The formation energy and bulk modulus of 10 crystals that contain titanium are given below. Each value is a calculated result. The calculations used PET-OMat-S in UPET.

| crystal | formation energy (eV/atom) | bulk modulus (GPa) |
|---|---|---|
| Zr2Ti3N5 (Immm) | −1.7456 | 254 |
| TiPdSi2 (Pmmm) | −0.5095 | 143 |
| TiGa3In2Sb6 (Pmm2) | −0.0486 | 41 |
| TiNiPt2Si4 (Pm) | −0.5374 | 151 |
| TiAl2Pd3 (P-3m1) | −0.7699 | 148 |
| TiCrN2 (Imma) | −1.1037 | 215 |
| NaTiAs (P4/nmm) | −0.5973 | 41 |
| Ti2AlCu (Pmmm) | −0.2346 | 114 |
| Ti5SnN6 (C2/m) | −1.2084 | 235 |
| TiTaSiGe (Pm) | −0.4578 | 159 |

- The 3 crystals that contain nitrogen have a mean bulk modulus of 235 GPa. The remaining crystals average 114 GPa.
- Crystals with a higher formation energy mostly have a lower bulk modulus. This is a tendency, not a strict rule.
- Compare TiTaSiGe with NaTiAs. The formation energy is higher for TiTaSiGe, at −0.4578 eV/atom against −0.5973 eV/atom. The bulk modulus of TiTaSiGe, 159 GPa, is nevertheless higher than that of NaTiAs, 41 GPa.

Whether each of these crystals can be made remains open. Such calculations do not answer it. Some exist only on paper.